The table lists density, minimum optical phonon frequency and maximum zone-centre phonon frequency without LO shift for 12 crystals of three elements. All values were calculated at the PBEsol level with CP2K.

| crystal | structure | density (g/cm³) | min. optical phonon at Γ (cm⁻¹) | max. phonon at Γ, no LO shift (cm⁻¹) |
|---|---|---|---|---|
| SnSiO4 | R-3m | 2.55 | -131.4 | 1165.57 |
| HfTi2O6 | C222 | 3.27 | -37.9 | 976.68 |
| B4Sb3P | P-43m | 5.53 | 129.7 | 654.12 |
| ZnSnO3 | R32 | 6.56 | 95.8 | 601.74 |
| ScInN2 | R-3m | 6.50 | 130.1 | 575.20 |
| AlGa2P3 | I-4m2 | 3.50 | -79.6 | 445.01 |
| TaAl6W | P4/mmm | 7.11 | 101.0 | 364.88 |
| TaCoSn | half-Heusler | 11.41 | 181.5 | 255.58 |
| TiNiSn | half-Heusler | 7.19 | 221.9 | 246.49 |
| Sr3BiN | Pm-3m | 5.64 | 71.3 | 229.79 |
| Bi2SbS3 | P-3m1 | 7.21 | 55.9 | 217.52 |
| KPb2Br5 | I4/mcm | 5.63 | 32.0 | 141.21 |

On the whole, the minimum optical phonon frequency is higher in crystals whose density is higher. Bi2SbS3 and B4Sb3P go against this tendency. Bi2SbS3 has the higher density (7.21 g/cm³ against 5.53 g/cm³), but its minimum optical phonon frequency is lower (55.9 cm⁻¹ against 129.7 cm⁻¹).

Another exception is TaAl6W compared with ScInN2. The higher density belongs to TaAl6W, with 7.11 g/cm³ versus 6.50 g/cm³ for ScInN2. The minimum optical phonon frequency of TaAl6W is still lower, at 101.0 cm⁻¹ versus 130.1 cm⁻¹ for ScInN2. TiNiSn has a density of 7.19 g/cm³ and Bi2SbS3 one of 7.21 g/cm³. Their minimum optical phonon frequency values, 221.9 cm⁻¹ and 55.9 cm⁻¹, lie well apart. Negative values in the phonon table stand for imaginary frequencies. An imaginary frequency means the structure is not stable in this form.